Mean nearest-neighbour distance and surface energy of films that contain platinum

Each of the 16 films that contain platinum in the table was calculated with MACE-MPA-0 using MACE, and the columns give their mean nearest-neighbour distance and surface energy.

| crystal | crystal structure | film | mean nearest-neighbour distance (Å) | surface energy (J/m²) |
|---|---|---|---|---|
| In4AuPt(11-20) | R-3m | 9.3 Å | 2.78 | 0.638 |
| PdPt(110) | P4/mmm | 9.7 Å | 2.75 | 1.918 |
| HgPd2Pt(010) | C2/m | 8.7 Å | 2.74 | 1.276 |
| YGa3Pt(100) | I-4m2 | 4.1 Å | 2.70 | 0.991 |
| PtSb2(001) | Pa-3 | 6.5 Å | 2.67 | 0.598 |
| CuPt(11-20) | R-3m | 9.5 Å | 2.62 | 1.883 |
| Cu5Pt(010) | Cmmm | 5.4 Å | 2.60 | 1.452 |
| MnPtAs(110) | half-Heusler | 6.3 Å | 2.56 | 0.997 |
| Ni3Pt(111) | Cu3Au type | 10.6 Å | 2.55 | 1.851 |
| MgScPtSi(10-10) | P6_3mc | 3.7 Å | 2.50 | 1.394 |
| Pt2SiGe(110) | P4mm | 9.8 Å | 2.48 | 0.698 |
| Al3NiPt(11-20) | P3m1 | 6.2 Å | 2.47 | 1.376 |
| NiPtGe2(100) | Pmn2_1 | 5.4 Å | 2.42 | 1.167 |
| PtIrSi2(001) | P2_1/m | 6.1 Å | 2.42 | 1.618 |
| PtIrSiGe(010) | Pmc2_1 | 12.2 Å | 2.41 | 1.740 |
| PtIrO4(010) | Cmmm | 9.7 Å | 1.99 | 1.149 |

No clear trend links the mean nearest-neighbour distance to the surface energy among the entries listed. The surface energy ranges from 0.598 J/m² for PtSb2(001) to 1.918 J/m² for PdPt(110).